## Poisson's ratio and density of crystals of two elements

Here we have 13 crystals of two elements, and for each one the Poisson's ratio and density were calculated with PBEsol, using the unnamed code.

| crystal | Poisson's ratio | density (g/cm³) |
|---|---|---|
| CaLi (CsCl type) | 0.275 | 1.3 |
| NiSi (Pnma) | 0.300 | 6.1 |
| RuO2 (rutile) | 0.346 | 7.2 |
| MoB2 (I4_1/amd) | 0.274 | 7.6 |
| NbCu (NiAs type) | 0.401 | 8.1 |
| Al2Re (P6_3/mmc) | 0.335 | 8.2 |
| InN (NiAs type) | 0.385 | 8.3 |
| GaNi (CsCl type) | 0.375 | 9.0 |
| AuSn3 (Cu3Au type) | 0.447 | 9.7 |
| Ni2Mo (Immm) | 0.319 | 9.9 |
| Ta6Al7 (R-3m) | 0.254 | 10.2 |
| LiAu2 (CdI2 type) | 0.379 | 14.1 |
| RuW (P4/mmm) | 0.307 | 16.3 |

If you run down the column, RuW has the highest density at 16.3 g/cm³, and CaLi has the lowest at 1.3 g/cm³. As far as this table goes, the density and the Poisson's ratio have no clear connection.